Gathered in the table are 6 crystals that contain nitrogen, together with their minimum direct gaps as calculated with GPAW using PBE0@PBE. All crystals were first relaxed at the r2SCAN+D3(BJ) level, and these structures were then used throughout. The column of mean atomic masses derives from the formulas and not from the calculations.

```
crystal         minimum direct gap (eV)  mean atomic mass (u)
AlBN2 (Pmm2)                      4.542                  16.5
AlB4P2N3 (Cm)                     3.011                  17.4
AlB4As2N3 (Cm)                    2.639                  26.2
GaBN2 (Pmm2)                      4.109                  27.1
AgNO2 (Imm2)                      3.987                  38.5
ZrIN (Pmmn)                       3.148                  77.4
```

No consistent connection between the mean atomic mass and the minimum direct gap emerges from these data. The largest minimum direct gap in the set belongs to AlBN2 (4.542 eV), and the smallest to AlB4As2N3 (2.639 eV).